Calculations with MACE-MPA-0 in MACE yield the volume per atom and density for 10 crystals of space group P-4m2 that contain nitrogen. These values make up the table. The formula alone fixes the mean atomic mass listed in the table.

| crystal | volume per atom (Å³) | mean atomic mass (u) | density (g/cm³) |
|---|---|---|---|
| AlB3N4 | 7.0 | 14.43 | 3.416 |
| Al2PN | 14.8 | 24.74 | 2.782 |
| GaAlN2 | 11.2 | 31.18 | 4.641 |
| Sc2AlInN4 | 13.8 | 35.97 | 4.331 |
| Zn2NCl | 18.0 | 45.05 | 4.167 |
| Ga2AsN | 17.1 | 57.09 | 5.557 |
| CsZrCuN2 | 20.4 | 63.14 | 5.148 |
| AlInSbN | 20.7 | 69.39 | 5.570 |
| CsYCdN2 | 25.4 | 72.45 | 4.743 |
| In4Sb3N | 29.8 | 104.82 | 5.847 |

Of all crystals in the table, In4Sb3N has the highest density, at 5.847 g/cm³. The lowest density belongs to Al2PN, at 2.782 g/cm³. Crystals with a higher mean atomic mass tend to have a higher density as well. The tendency does not hold for Zn2NCl and GaAlN2. Although the mean atomic mass is higher for Zn2NCl, at 45.05 u compared with 31.18 u, its density of 4.167 g/cm³ is lower than the 4.641 g/cm³ of GaAlN2. Of the two crystals, Zn2NCl has the heavier atoms. It is nonetheless the less dense one. The reason is the volume per atom, which is 18.0 Å³ for Zn2NCl and 11.2 Å³ for GaAlN2. The extra room more than offsets the extra mass. The 5 crystals that contain aluminium have a mean density of 4.148 g/cm³. The others average 5.092 g/cm³.

Whether each of these crystals can actually be made is not settled by such calculations. Some are known only on paper.